None of the numbers below were measured. The band gaps of these 14 crystals that contain lead were calculated with mTASK in VASP 6.6.1. These calculations start from structures that had already been relaxed with another method, HSE06. Unlike the other properties, the mean atomic mass needs no calculation beyond simple arithmetic, since it comes straight from the formula.

| crystal | mean atomic mass (u) | band gap (eV) |
|---|---|---|
| Nb6PbO16 (Amm2) | 44.4 | 2.8 |
| ZrAl2PbO6 (R32) | 44.8 | 3.2 |
| Zn2PbO4 (Cmmm) | 57.4 | 1.1 |
| ScTaPb2O6 (P2_1/c) | 73.6 | 4.1 |
| ScTaPb2O6 (Fm-3m) | 73.6 | 4.2 |
| ScTaPb2O6 (I4/m) | 73.6 | 3.9 |
| Ba3PbO4 (Amm2) | 85.4 | 3.6 |
| RbPbBr3 (cubic perovskite) | 106.5 | 3.1 |
| CsRb3Pb4Br12 (Im-3m) | 108.8 | 3.1 |
| CsRbPb2Br6 (P4/mmm) | 111.2 | 3.2 |
| Cs3RbPb4Br12 (Im-3m) | 113.6 | 3.2 |
| CsPbBr3 (cubic perovskite) | 116.0 | 3.2 |
| PbSe (rock salt) | 143.1 | 1.5 |
| CsPbI3 (Pnma) | 144.2 | 4.0 |

There is no clear trend linking band gap and mean atomic mass among these crystals.